The elastic constant C44, band gap, elastic constant C12 and Young's modulus given here for 10 crystals of space group R-3 came from PBEsol calculations run in VASP 6.6.1.

```
crystal    C44 (GPa)  band gap (eV)  C12 (GPa)  Young's modulus (GPa)
TeSO6            211            1.3      -9.85                    312
MgGeS3            29            0.8      64.18                     88
Mg6WTeO12         76            3.3      91.98                    176
CdPbO3            31            0.0     126.35                    104
RbAlC2O6          19            4.6      32.56                     89
CsAlC2O6          17            4.6      27.69                     83
MgHfO3            72            5.0     134.43                    202
KAlC2O6           21            4.6      36.63                     95
ZnSiO3            27            3.8     163.09                    186
Zr3CN            105            0.0     150.28                    253
```

TeSO6 came out with the highest Young's modulus (312 GPa), while CsAlC2O6 had the lowest (83 GPa). Where the Young's modulus was higher, the elastic constant C44 was mostly higher too. KAlC2O6 and MgGeS3 did not fit this. The Young's modulus of KAlC2O6 was higher (95 GPa against 88 GPa), but its elastic constant C44, 21 GPa, was lower than the 29 GPa of MgGeS3. The 3 crystals that contain aluminium had a mean Young's modulus of 89 GPa, the others one of 189 GPa.